For 10 crystals that contain tin, the Poisson's ratio, Young's modulus and elastic constant C33 were calculated with SevenNet-0+D3(BJ) using SevenNet and are given below. Mean atomic masses are obtained from the chemical formula, not from the calculations.

```
crystal     structure  Poisson's ratio  Young's modulus (GPa)  C33 (GPa)  mean atomic mass (u)
NaSn2BiO6      P4/mmm            0.289                 197.31      311.4                  56.5
Mg2GeSnO6          R3            0.292                 196.25      227.8                  33.6
Hf2SiSnO8       I-4m2            0.353                 176.83      409.2                  52.6
MgCdGeSnO6         R3            0.333                 153.97      196.9                  42.4
MgZnSn2O6          R3            0.337                 148.48      199.3                  42.3
MgCdSn2O6          R3            0.330                 144.16      175.3                  47.0
ZnSnO2           I4mm            0.409                  46.33      151.9                  54.0
RbKSn2O3         R-3m            0.211                  39.34       34.8                  58.6
ZrHf2SnS8       I-42m            0.449                  32.39      142.6                  68.6
MgSn5O6          P4mm            0.294                  30.67       15.4                  59.5
```

ZrHf2SnS8 shows the highest Poisson's ratio in the table, 0.449, while RbKSn2O3 shows the lowest, 0.211. In this table, the Young's modulus and the Poisson's ratio show no clear relation.